I ran PBE+D3(BJ) calculations in VASP 6.6.1 for 13 crystals that contain sulfur and collected their density and mean nearest-neighbour distance in the table below. The mean atomic mass needs no calculation beyond the formula itself.

```
crystal      structure  density (g/cm³)  mean atomic mass (u)  mean nearest-neighbour distance (Å)
Ta2Te3S           P3m1              9.1                129.46                                 2.68
Re2Se3S          P-6m2              9.7                106.90                                 2.49
ReMoTe2S2           Pm              8.0                100.25                                 2.49
HfSeS           P2_1/m              7.0                 96.51                                 2.57
Sn2TeSe2S        P-3m1              6.0                 92.50                                 2.78
ScAuSeS           Pmm2              7.4                 88.24                                 2.53
TaS2            rutile              6.9                 81.69                                 2.41
V2Pt2TeS7         P3m1              6.7                 70.34                                 2.42
WMoS4              R3m              6.5                 68.01                                 2.40
Al4In4Se5S3         Pm              4.3                 66.14                                 2.46
Ti2Re2SeS7        P3m1              6.0                 64.30                                 2.41
ZrSiS           P4/nmm              5.1                 50.46                                 2.59
SnP2S6              R3              3.1                 41.45                                 2.09
```

I get the highest density for Re2Se3S, at 9.7 g/cm³, and the lowest density for SnP2S6, at 3.1 g/cm³. Sorting by mean atomic mass roughly sorts by density too, since higher mean atomic masses tend to come with higher densities. One pair that does not fit is Sn2TeSe2S (mean atomic mass 92.50 u, density 6.0 g/cm³) and V2Pt2TeS7 (mean atomic mass 70.34 u, density 6.7 g/cm³). The mean atomic mass of Sn2TeSe2S is higher, and still its density is lower. Although the atoms of Sn2TeSe2S are heavier than those of V2Pt2TeS7, Sn2TeSe2S is less dense. The reason is the volume per atom: 25.8 Å³ for Sn2TeSe2S against 17.5 Å³ for V2Pt2TeS7. Density is mean atomic mass divided by that volume. Taking only the 3 crystals that contain rhenium, I get a mean density of 7.9 g/cm³, against 6.2 g/cm³ for all other entries.

Whether every crystal here can actually be made is not something these calculations show. Some are only known on paper.